# Table: electron affinity, ionisation energy and minimum direct gap for films with (100) faces

Runs with HSE06 in VASP 6.6.1 give the electron affinity, ionisation energy and minimum direct gap of 13 films with (100) faces shown below. These calculations use structures relaxed earlier with PBE.

```json
[
  {"crystal": "CsGaS2(100)", "crystal structure": "C2/c", "film": "10.7 Å", "electron affinity (eV)": 2.207, "ionisation energy (eV)": 5.7, "minimum direct gap (eV)": 3.510},
  {"crystal": "Cs2CdCl4(100)", "crystal structure": "I4/mmm", "film": "13.4 Å", "electron affinity (eV)": 2.614, "ionisation energy (eV)": 6.9, "minimum direct gap (eV)": 4.609},
  {"crystal": "Mg5Te2S3(100)", "crystal structure": "I-4m2", "film": "8.6 Å", "electron affinity (eV)": 3.024, "ionisation energy (eV)": 6.0, "minimum direct gap (eV)": 2.969},
  {"crystal": "SiSn(100)", "crystal structure": "Pmma", "film": "10.5 Å, H-capped", "electron affinity (eV)": 3.386, "ionisation energy (eV)": 4.8, "minimum direct gap (eV)": 1.571},
  {"crystal": "SiGe(100)", "crystal structure": "Pnma", "film": "16.3 Å, H-capped", "electron affinity (eV)": 3.543, "ionisation energy (eV)": 4.7, "minimum direct gap (eV)": 1.151},
  {"crystal": "Zn2CdS3(100)", "crystal structure": "I-4m2", "film": "7.9 Å", "electron affinity (eV)": 3.593, "ionisation energy (eV)": 6.6, "minimum direct gap (eV)": 3.037},
  {"crystal": "AlIn2Sb3(100)", "crystal structure": "I-4m2", "film": "9.2 Å", "electron affinity (eV)": 3.625, "ionisation energy (eV)": 5.0, "minimum direct gap (eV)": 1.408},
  {"crystal": "AlGa2SbAs2(100)", "crystal structure": "I-4m2", "film": "8.4 Å", "electron affinity (eV)": 3.719, "ionisation energy (eV)": 5.2, "minimum direct gap (eV)": 1.520},
  {"crystal": "Pb3SeS2(100)", "crystal structure": "C2/m", "film": "6.4 Å", "electron affinity (eV)": 4.171, "ionisation energy (eV)": 4.7, "minimum direct gap (eV)": 0.966},
  {"crystal": "Al5AsP4(100)", "crystal structure": "I-4", "film": "17.6 Å", "electron affinity (eV)": 4.391, "ionisation energy (eV)": 5.5, "minimum direct gap (eV)": 1.663},
  {"crystal": "TiO2(100)", "crystal structure": "–", "film": "9 Å, O at the surface", "electron affinity (eV)": 4.814, "ionisation energy (eV)": 8.7, "minimum direct gap (eV)": 3.910},
  {"crystal": "GeSnO4(100)", "crystal structure": "Pmn2_1", "film": "9.3 Å", "electron affinity (eV)": 6.048, "ionisation energy (eV)": 7.9, "minimum direct gap (eV)": 1.883},
  {"crystal": "SnO2(100)", "crystal structure": "Pbcn", "film": "9.6 Å", "electron affinity (eV)": 6.723, "ionisation energy (eV)": 9.1, "minimum direct gap (eV)": 2.429}
]
```

A larger minimum direct gap mostly goes with a higher ionisation energy. Compare CsGaS2(100) with GeSnO4(100): the minimum direct gap of CsGaS2(100) is larger at 3.510 eV (against 1.883 eV), but its ionisation energy of 5.7 eV is lower than the 7.9 eV of GeSnO4(100). Cs2CdCl4(100) and SnO2(100) likewise go against the tendency. The minimum direct gap of Cs2CdCl4(100) is larger (4.609 eV against 2.429 eV), while its ionisation energy is lower (6.9 eV against 9.1 eV for SnO2(100)). The mean ionisation energy is 8.6 eV for the 3 crystals that contain oxygen and 5.5 eV for all others.